**Data set on crystals with the wurtzite structure, with minimum direct gaps**

G0W0@LDA calculations in ABINIT 10.8.3 gave the minimum direct gaps listed here for 16 crystals with the wurtzite structure. The structures used here came from an earlier relaxation with PBEsol. Unlike the other columns, the mean atomic mass followed directly from the formula.

| crystal | minimum direct gap (eV) | mean atomic mass (u) |
|---|---|---|
| BeO | 10.7 | 13 |
| CuH | 1.8 | 32 |
| AgCl | 2.6 | 72 |
| MgO | 6.0 | 20 |
| SnC | 1.7 | 65 |
| CuCl | 1.8 | 49 |
| AlN | 5.9 | 20 |
| BN | 10.4 | 12 |
| AgH | 2.6 | 54 |
| AlAs | 2.2 | 51 |
| GaN | 3.2 | 42 |
| LiCl | 8.9 | 21 |
| BAs | 2.8 | 43 |
| MgTe | 3.6 | 76 |
| GaAs | 1.0 | 72 |
| AlP | 3.2 | 29 |

Of the crystals listed, BeO had the largest minimum direct gap, 10.7 eV, and GaAs the smallest minimum direct gap, 1.0 eV. On the whole, a higher mean atomic mass went with a smaller minimum direct gap in this table. MgTe and CuH did not fit the tendency. MgTe had the higher mean atomic mass, 76 u against 32 u, and still the larger minimum direct gap, 3.6 eV against 1.8 eV. Averaged over the 3 crystals that contain arsenic, the minimum direct gap was 2.0 eV. For the rest it was 4.8 eV. The series BAs 2.8 eV, AlAs 2.2 eV, GaAs 1.0 eV replaced one element by the next in its group, and each step lowered the minimum direct gap.